Mean nearest-neighbour distance, elastic constant C13, elastic constant C44 and maximum zone-centre phonon frequency without LO shift computed for a set of crystals that contain nitrogen

For 9 crystals that contain nitrogen, the mean nearest-neighbour distance, elastic constant C13, elastic constant C44 and maximum zone-centre phonon frequency without LO shift were calculated with PET-OMat-S in UPET 0.3.1 and are given in the table.

| crystal | mean nearest-neighbour distance (Å) | C13 (GPa) | C44 (GPa) | max. phonon at Γ, no LO shift (cm⁻¹) |
|---|---|---|---|---|
| CdSnSbN (P3m1) | 2.339 | 28.89 | 7.04 | 533 |
| Al2InB2N5 (R3m) | 1.724 | 99.94 | 90.34 | 1146 |
| Ti2N (P-31m) | 2.093 | 112.57 | 96.75 | 558 |
| CoCu3N (R3m) | 1.798 | 121.51 | 7.87 | 707 |
| VCrN2 (P4/mmm) | 2.054 | 133.31 | 80.58 | 512 |
| Ti6VC2N5 (R3m) | 2.118 | 164.88 | 178.37 | 690 |
| TaCr5N6 (P-6m2) | 2.049 | 182.51 | 135.05 | 655 |
| Hf2W2CN3 (P-6m2) | 2.243 | 228.12 | 156.81 | 606 |
| Ta2W3MoN6 (P3m1) | 1.989 | 252.91 | 40.98 | 693 |

A larger mean nearest-neighbour distance mostly goes with a lower maximum zone-centre phonon frequency without LO shift in this table. The tendency does not hold for Hf2W2CN3 and VCrN2. Although Hf2W2CN3 has a larger mean nearest-neighbour distance, 2.243 Å against 2.054 Å, its maximum zone-centre phonon frequency without LO shift of 606 cm⁻¹ is higher than the 512 cm⁻¹ of VCrN2. Of all entries, Al2InB2N5 has the highest maximum zone-centre phonon frequency without LO shift (1146 cm⁻¹) and VCrN2 the lowest maximum zone-centre phonon frequency without LO shift (512 cm⁻¹). Whether all of these crystals can be made is not shown by the calculations. Some exist only on paper.